We calculate the band gap, electron affinity and ionisation energy of 10 films with (11-20) faces with PBE+D3(BJ), using SIESTA 5.4.2, and collect the values in the table below. The crystal structures come from a prior relaxation with r2SCAN.

```
crystal,crystal structure,film,band gap (eV),electron affinity (eV),ionisation energy (eV)
Al2AsP(11-20),R3m,5.9 Å,0.3,4.9,5.235
GaAlAs2(11-20),R3m,6.1 Å,0.4,4.7,5.109
In3AsP2(11-20),P3m1,6.4 Å,0.7,4.3,5.001
CaSb2O6(11-20),P-31m,5.3 Å,2.3,4.3,6.612
InB3Sb2P2(11-20),R3m,7.4 Å,0.6,4.3,4.881
CaAgAs(11-20),P6_3/mmc,8.8 Å,0.4,3.3,3.711
MgZnSe2(11-20),P3m1,6.2 Å,2.8,3.2,5.981
CsCd4P3(11-20),R-3m,8.7 Å,0.7,3.1,3.752
NaBiS2(11-20),R-3m,8.1 Å,1.9,2.7,4.550
CaClF(11-20),P6_3/mmc,3.9 Å,5.5,2.4,7.863
```

In general, the band gap falls as the electron affinity rises, although not in every case. The tendency does not hold between CaSb2O6(11-20) and CsCd4P3(11-20): the electron affinity is 4.3 eV for CaSb2O6(11-20) and 3.1 eV for CsCd4P3(11-20), but the band gap is 2.3 eV for CaSb2O6(11-20) and 0.7 eV for CsCd4P3(11-20), so CaSb2O6(11-20) has the larger band gap. Likewise, In3AsP2(11-20) reaches a larger electron affinity than CaAgAs(11-20), 4.3 eV compared with 3.3 eV, while its band gap is larger, with 0.7 eV for In3AsP2(11-20) and 0.4 eV for CaAgAs(11-20). The 4 crystals that contain arsenic have a mean electron affinity of 4.3 eV, the others a mean of 3.3 eV.